Each of the 17 hafnium-doped crystals below appears with its distance to the site's neighbours, change in volume per atom and substitution energy. The values come from calculations with r2SCAN in the unnamed plane-wave code.

\begin{tabular}{lrrrrr}
\hline
crystal & crystal structure & defect & mean distance to neighbours (Å) & change in volume (\%) & substitution energy (eV) \\
\hline
VB2 & P6/mmm & Hf-doped, cell of 24 atoms & 2.3652 & 3.8 & 0.000 \\
MgO & rock salt & Hf-doped, cell of 54 atoms & 2.2205 & 1.9 & 5.003 \\
TiC & rock salt & Hf-doped, cell of 32 atoms & 2.2209 & 1.6 & 0.239 \\
TiB & Pnma & Hf-doped, cell of 32 atoms & 2.4335 & 1.5 & 0.515 \\
TiCoSi & P-62m & Hf-doped, cell of 27 atoms & 2.8439 & 1.3 & 0.106 \\
TiS2 & Fd-3m & Hf-doped, cell of 48 atoms & 2.5217 & 1.0 & -0.797 \\
Ti3AlC2 & P6\_3/mmc & Hf-doped, cell of 48 atoms & 2.1721 & 0.9 & 0.265 \\
Ta2Si & I4/mcm & Hf-doped, cell of 24 atoms & 3.0345 & 0.8 & -0.192 \\
Nb5C2N3 & Cm & Hf-doped, cell of 30 atoms & 2.2804 & 0.7 & 0.166 \\
Ta2NbWMo2 & Cmm2 & Hf-doped, cell of 24 atoms & 2.8217 & 0.7 & 0.569 \\
TaCo3 & Cu3Au type & Hf-doped, cell of 32 atoms & 2.5817 & 0.6 & 0.135 \\
CuInS2 & I-42d & Hf-doped, cell of 32 atoms & 2.4264 & 0.6 & -0.841 \\
TaNb2N3 & Cm & Hf-doped, cell of 36 atoms & 2.2584 & 0.4 & -0.250 \\
ZrPdAs & P-62m & Hf-doped, cell of 27 atoms & 2.9397 & -0.2 & 0.439 \\
Cu3SbSe4 & I-42m & Hf-doped, cell of 32 atoms & 2.5357 & -0.5 & -3.013 \\
YRu2Si2 & I4/mmm & Hf-doped, cell of 25 atoms & 3.1829 & -1.7 & 1.081 \\
LaN3O6 & R3m & Hf-doped, cell of 50 atoms & 2.2964 & -5.7 & 3.133 \\
\hline
\end{tabular}

Across the table, the substitution energy and the distance to the site's neighbours appear unrelated.

All defects here are neutral. Their energies assume that atoms are exchanged with the pure elements.